Table of Young's modulus, maximum zone-centre phonon frequency without LO shift and minimum optical phonon frequency for crystals that contain iron

Calculations with MEAM in LAMMPS gave the Young's modulus, maximum zone-centre phonon frequency without LO shift and minimum optical phonon frequency listed here for 8 crystals that contain iron. Unlike the other columns, the mean atomic mass follows directly from each formula.

\begin{tabular}{lrrrrr}
\hline
crystal & structure & Young's modulus (GPa) & mean atomic mass (u) & max. phonon at Γ, no LO shift (cm⁻¹) & min. optical phonon at Γ (cm⁻¹) \\
\hline
MnFe2Ni2 & P4/mmm & 160 & 57 & 265.47 & 48.8 \\
Fe4Co3Ni & Im-3m & 186 & 57 & 306.10 & 62.3 \\
Fe7Co4Ni3 & P4/mmm & 167 & 57 & 282.93 & 67.2 \\
Fe9Co5Ni2 & P4/mmm & 181 & 57 & 307.47 & 68.7 \\
MnFe2Co & Imm2 & 186 & 56 & 299.34 & 86.2 \\
Mn2FeCo3Ni6 & Pmm2 & 206 & 58 & 305.95 & 98.5 \\
Mn2FeNi9 & P4/mmm & 204 & 58 & 313.77 & 101.0 \\
MnFeCo6 & Fm-3m & 211 & 58 & 303.92 & 121.4 \\
\hline
\end{tabular}

Of all entries, MnFeCo6 has the highest minimum optical phonon frequency (121.4 cm⁻¹) and MnFe2Ni2 the lowest (48.8 cm⁻¹). Where the Young's modulus is higher, the minimum optical phonon frequency is mostly higher too. The tendency does not hold for Fe4Co3Ni and Fe9Co5Ni2. Although the Young's modulus of Fe4Co3Ni, 186 GPa, is higher than that of Fe9Co5Ni2, 181 GPa, its minimum optical phonon frequency of 62.3 cm⁻¹ is lower than the 68.7 cm⁻¹ of Fe9Co5Ni2.